# Computed values for crystals of space group C222 that contain arsenic: lattice parameter c, lattice parameter b, density and mean nearest-neighbour distance

This table gives 6 crystals of space group C222 that contain arsenic and their lattice parameter c, lattice parameter b, density and mean nearest-neighbour distance. All values come from r2SCAN calculations run in the unnamed code.

| crystal | c (Å) | b (Å) | density (g/cm³) | mean nearest-neighbour distance (Å) |
|---|---|---|---|---|
| Al5InAs6 | 5.7464 | 17.23 | 4.082 | 2.4726 |
| Al2Ga4As5P | 5.6353 | 16.90 | 4.570 | 2.4219 |
| In6AsP5 | 5.9402 | 17.82 | 4.853 | 2.5652 |
| In6SbAsP4 | 6.0480 | 18.13 | 5.055 | 2.5973 |
| AlGa2In3As6 | 5.9171 | 17.61 | 5.209 | 2.5154 |
| Sr2TiTaNi2As4 | 5.6006 | 13.07 | 6.645 | 2.6446 |

The lattice parameter c and the lattice parameter b give the same order of the crystals, with no exception. The mean lattice parameter b is 17.62 Å for the 3 crystals that contain phosphorus. It is 15.97 Å for the rest.